Listed below are 10 crystals that contain nickel together with their volume per atom and density. These quantities were computed with PBEsol, and the calculations were run in the unnamed code.

```
crystal      structure  volume per atom (Å³)  density (g/cm³)
ZnAl4Ni           I422                14.568            4.407
Ti2CoNiSi2        Amm2                12.671            5.887
InNi2SbO6           R3                10.920            6.842
Ni3Sb2PCl           C2                16.533            6.973
FeNiB2          P2_1/m                 7.676            7.364
CoNiB2          Pmn2_1                 7.699            7.508
Co2NiIrSi4          Pm                12.094            8.258
Zn5Cd2Ni5        P-3m1                13.870            8.432
NiPdGe          P4/nmm                13.278            9.911
Ni3Pd2PtSi3       Amm2                12.357            9.978
```

The largest volume per atom in the table belongs to Ni3Sb2PCl, with 16.533 Å³. The smallest volume per atom is that of FeNiB2, with 7.676 Å³. In the present set, the volume per atom offers no clear indication of the density. For any crystal, density follows from two quantities: the mean atomic mass and the volume per atom. Dividing the former, in u, by the latter, in Å³, and multiplying by 1.6605 gives the density in g/cm³.

Computations of this nature leave open whether every one of these crystals can be produced, and a number of them remain theoretical.